Listed here are 6 crystals of space group I-4m2 that contain gold together with their lattice parameters a. The values come from PBEsol calculations run in GPAW. The column for mean atomic mass needs no calculation, since the formula determines it.

```
crystal     mean atomic mass (u)  a (Å)
In2AuBiSe2                 132.3  4.471
SrMnAuAs2                   97.9  4.156
CaNiAuP2                    71.5  4.080
KMnAuS2                     71.0  4.036
AlCuAu2                    121.1  3.813
Ni2AuPd                    105.2  3.723
```

The lattice parameter a is largest for In2AuBiSe2 and smallest for Ni2AuPd, with values of 4.471 Å and 3.723 Å. Knowing the mean atomic mass of a crystal here says little about its lattice parameter a.